**Comparison of crystals of space group P-4m2 that contain tin by density and maximum zone-centre phonon frequency without LO shift**

Listed are 10 crystals of space group P-4m2 that contain tin together with their density and maximum zone-centre phonon frequency without LO shift. The numbers come from calculations with MACE-MPA-0, run in MACE.

```
crystal     density (g/cm³)  max. phonon at Γ, no LO shift (cm⁻¹)
Si2GeSn                4.19                                 320.0
ZrSnS4                 4.21                                 298.6
LiTlSnP2               4.62                                 272.6
VGe2Sn                 4.91                                 259.1
SiGeSn2                5.04                                 295.1
LiTlSnAs2              5.11                                 266.7
LiTlSnSb2              5.28                                 266.6
ZrTi2SnO8              5.40                                 680.7
HfNb2SnO8              7.16                                 637.4
In2Au2SnSb             9.26                                 125.8
```

If you sort the entries by density, the maximum zone-centre phonon frequency without LO shift does not follow any clear pattern.